Computed elastic constant C11 and density of states at the Fermi level of crystals that contain tin

Using the unnamed code at the r2SCAN level, we obtain the elastic constant C11 and density of states at the Fermi level of 7 crystals that contain tin, listed in the table.

| crystal | structure | C11 (GPa) | DOS at the Fermi level (states/eV per atom) |
|---|---|---|---|
| GeSn | zinc blende | 89.07 | 0.0 |
| GeSn | wurtzite | 108.10 | 0.0 |
| AuSn | NiAs type | 108.38 | 0.3 |
| ZnNiSn2 | P-3m1 | 138.10 | 0.4 |
| Ni2AgSn | Heusler | 164.58 | 0.5 |
| GeSn2C | P-4m2 | 143.15 | 0.1 |
| Ni2AuSn | Heusler | 175.19 | 0.5 |

In most cases a higher elastic constant C11 comes with a higher density of states at the Fermi level. A comparison of GeSn2C and AuSn runs against this tendency. GeSn2C has the higher elastic constant C11 of the two (143.15 GPa against 108.38 GPa), while its density of states at the Fermi level (0.1 states/eV per atom) is lower than that of AuSn (0.3 states/eV per atom). The 3 crystals that contain germanium have a mean density of states at the Fermi level of 0.0 states/eV per atom, and the others have one of 0.4 states/eV per atom.